For this part of the work we calculated the density, formation energy and volume per atom of 13 crystals that contain hafnium, using SevenNet-l3i5 as implemented in SevenNet, and the results are collected in the table below.

| crystal | density (g/cm³) | formation energy (eV/atom) | volume per atom (Å³) |
|---|---|---|---|
| HfSi3O8 (Fmm2) | 2.61 | -2.9106 | 20.7 |
| HfSiO4 (C2) | 3.66 | -3.0086 | 20.5 |
| HfTiS4 (P2_12_12) | 4.77 | -1.3042 | 20.6 |
| Ba2SrHfTi2O9 (P3m1) | 6.42 | -3.1856 | 13.5 |
| BaSrHfTiO6 (P4/nmm) | 6.65 | -3.2274 | 13.7 |
| Ba2CaZrHf2O9 (Amm2) | 6.81 | -3.2863 | 14.7 |
| ZrHfO4 (Pmn2_1) | 7.09 | -3.4119 | 13.0 |
| Hf2SN2 (Immm) | 8.27 | -1.7622 | 16.7 |
| Hf3SnO8 (P2) | 8.71 | -3.0539 | 12.4 |
| HfCdO3 (Cm) | 8.76 | -2.4339 | 12.9 |
| ZrHf3O8 (C2/c) | 9.16 | -3.4512 | 11.4 |
| HfO2 (Pbcn) | 9.37 | -3.5410 | 12.4 |
| Hf3GeO8 (P-43m) | 9.39 | -3.0664 | 10.8 |

Among these crystals, HfSi3O8 has the largest volume per atom, at 20.7 Å³, while Hf3GeO8 has the smallest, at 10.8 Å³. The table suggests that a higher density goes, more often than not, with a smaller volume per atom.

This tendency does not hold everywhere. Hf2SN2 has a higher density than Ba2SrHfTi2O9 (8.27 g/cm³ against 6.42 g/cm³), yet its volume per atom of 16.7 Å³ is larger than the 13.5 Å³ of Ba2SrHfTi2O9. Density is the mean atomic mass divided by the volume per atom, so Hf2SN2 can take up more room per atom than Ba2SrHfTi2O9 and still be denser, as long as its atoms are heavy enough. This is the case here, with a mean atomic mass of 83.41 u for Hf2SN2 compared with 52.03 u for Ba2SrHfTi2O9.